Calculated shear modulus, Poisson's ratio, lattice thermal conductivity at 300 K and mean nearest-neighbour distance for crystals with the half-Heusler structure

This page collects calculated shear modulus, Poisson's ratio, lattice thermal conductivity at 300 K and mean nearest-neighbour distance for 6 crystals with the half-Heusler structure. The calculations used PBEsol in VASP 6.6.1.

```
crystal,shear modulus (GPa),Poisson's ratio,lattice thermal conductivity at 300 K (W/(m K)),mean nearest-neighbour distance (Å)
TiPdGe,55,0.337,28.0,2.5478
ZrPtGe,65,0.321,15.3,2.6559
ScAuSi,50,0.315,13.3,2.6492
ScPdSb,51,0.301,14.0,2.7253
YNiBi,55,0.246,8.5,2.7669
LuNiSb,68,0.240,12.1,2.6777
```

Of all entries, YNiBi has the largest mean nearest-neighbour distance, 2.7669 Å. TiPdGe has the smallest one, 2.5478 Å. Crystals with a higher Poisson's ratio mostly have a smaller mean nearest-neighbour distance. The tendency does not hold for ZrPtGe compared with ScAuSi. ZrPtGe has the higher Poisson's ratio, 0.321 against 0.315. Its mean nearest-neighbour distance of 2.6559 Å is still larger than the 2.6492 Å of ScAuSi.